The table lists band gaps for 7 crystals of space group C222_1, calculated with LAK in VASP 6.6.1. Geometries come from an earlier relaxation with PBEsol. Unlike the other columns, the mean atomic mass needs no calculation: the formula fixes it.

```
crystal  band gap (eV)  mean atomic mass (u)
SiO2             5.858                 20.03
BaTiO3           2.622                 46.64
GeO2             3.935                 34.88
SiGeO4           5.082                 27.45
TiO2             3.975                 26.62
SnO2             2.836                 50.24
SrMnO3           1.885                 38.11
```

Crystals with a higher mean atomic mass mostly have a smaller band gap. Not every pair follows this. For SnO2 the mean atomic mass is 50.24 u, for SrMnO3 it is 38.11 u, yet the band gap of SnO2, at 2.836 eV, is larger than the 1.885 eV of SrMnO3. SiO2 has the largest band gap (5.858 eV), SrMnO3 the smallest (1.885 eV).